Point defects in crystals that contain nitrogen, with calculated maximum atomic spin moment and gap between filled and empty levels

For 11 point defects in crystals that contain nitrogen, the maximum atomic spin moment and gap between filled and empty levels given here were computed at the TPSS level using VASP. Structural relaxation was carried out beforehand with PBE, and the resulting structures were used without further change.

```
crystal    crystal structure                                      defect  max. spin moment of an atom (μB)  gap between filled and empty levels (eV)
Sr2LiCoN2           P4_2/mnm         Li-on-Co antisite, cell of 24 atoms                              1.55                                      0.46
Si3Ge3N8                  R3                Ge vacancy, cell of 27 atoms                              0.53                                      0.00
Si3N4                  I-43d                Si vacancy, cell of 27 atoms                              0.47                                      0.12
Sr2NCl                  R-3m                   C-doped, cell of 28 atoms                              0.36                                      0.00
Si2GeN4                   Pm  Si vacancy (site 4 of 4), cell of 27 atoms                              0.34                                      0.00
SiGeSnN4                  Cm  Ge vacancy (6-fold site), cell of 27 atoms                              0.34                                      0.00
SiGe5N8                  I-4  N vacancy (next to 3 Ge), cell of 27 atoms                              0.23                                      0.05
MgSiN2                Pna2_1                                     12.5% O                              0.23                                      0.24
Si5GeN8                 R-3m  N vacancy (next to 4 Si), cell of 27 atoms                              0.18                                      0.00
Al5GaN6                   Cm   N vacancy (site 6 of 6), cell of 35 atoms                              0.18                                      0.18
ZnAl6SnN8                 Pm   N vacancy (site 4 of 6), cell of 31 atoms                              0.10                                      0.14
```

Of the crystals in the table, 5 contain germanium. Their mean gap between filled and empty levels is 0.01 eV, while that of the rest is 0.19 eV. Within this table, knowing the maximum atomic spin moment of a crystal gives little indication of its gap between filled and empty levels.